### Computed lattice parameter a, elastic constant C12 and transverse speed of sound for crystals of the Cu3Au type that contain tin

For 9 crystals of the Cu3Au type that contain tin, the table lists lattice parameter a, elastic constant C12 and transverse speed of sound. These are calculated values, obtained with PET-OMat-S in UPET.

| crystal | a (Å) | C12 (GPa) | transverse speed of sound (km/s) |
|---|---|---|---|
| Ni3Sn | 3.7231 | 126 | 2.805 |
| Pd3Sn | 4.0393 | 119 | 2.258 |
| Pt3Sn | 4.0593 | 166 | 1.774 |
| Mg3Sn | 4.4804 | 32 | 2.287 |
| CeSn3 | 4.7214 | 47 | 1.937 |
| YSn3 | 4.7242 | 49 | 1.493 |
| CaSn3 | 4.7735 | 38 | 1.474 |
| LaSn3 | 4.8172 | 36 | 2.033 |
| La3Sn | 5.0417 | 34 | 1.752 |

The transverse speed of sound ranges from 1.474 km/s for CaSn3 up to 2.805 km/s for Ni3Sn. There is a general tendency for the transverse speed of sound to be lower where the lattice parameter a is larger. The trend breaks down for LaSn3 and Pt3Sn. Although LaSn3 has the larger lattice parameter a of the two (4.8172 Å and 4.0593 Å), its transverse speed of sound is higher than that of Pt3Sn (2.033 km/s and 1.774 km/s). Going down the group in the series Ni3Sn 2.805 km/s, Pd3Sn 2.258 km/s, Pt3Sn 1.774 km/s, the transverse speed of sound falls at every step. Compare CaSn3 and LaSn3: nearly equal in lattice parameter a (4.7735 Å, 4.8172 Å), yet clearly apart in transverse speed of sound (1.474 km/s, 2.033 km/s).